The table gives elastic constant C11, volume per atom and elastic constant C33 of 16 crystals that contain aluminium. These are calculated values, obtained with PET-MAD-S 1.6 in UPET.

```
crystal      structure  C11 (GPa)  volume per atom (Å³)  C33 (GPa)
TiAlCN             R3m     562.00                   9.3     632.63
YAl4N5            R-3m     445.90                   9.5     560.34
TaAlCN            P3m1     330.69                  12.5     374.06
AlGa3In2N6        P3m1     293.79                  12.6     345.38
AlWC2             P3m1     274.89                  12.5     142.31
TaAl            P4/mmm     266.46                  16.5     179.26
AlB2P3           I-4m2     254.73                  14.2     265.28
YAl2GaN4         P-42m     230.37                  12.4     241.67
TiAl3           I4/mmm     179.12                  15.6     200.94
Al3Mo2          I4/mmm     178.92                  15.4     314.87
BaAlSi           P-6m2     124.55                  27.7      92.78
LuAlIn2         P4/mmm     105.07                  21.6     103.53
Al3Ga2InSb6       P31m      89.47                  30.1     102.09
Al2GaInSb4        P3m1      87.10                  30.7     100.95
AlGaIn2Sb4         R3m      79.21                  32.1      86.98
NaAlGa3         P6/mmm      61.31                  19.4      76.55
```

AlGaIn2Sb4 has the largest volume per atom in the table, at 32.1 Å³. TiAlCN has the smallest, at 9.3 Å³. In most cases, a larger volume per atom goes with a lower elastic constant C11. AlGa3In2N6 and YAl2GaN4 go against this. AlGa3In2N6 has the larger volume per atom (12.6 Å³ against 12.4 Å³), yet its elastic constant C11 is higher: 293.79 GPa against 230.37 GPa. The 3 crystals that contain antimony have a mean volume per atom of 31.0 Å³. The others average 15.3 Å³.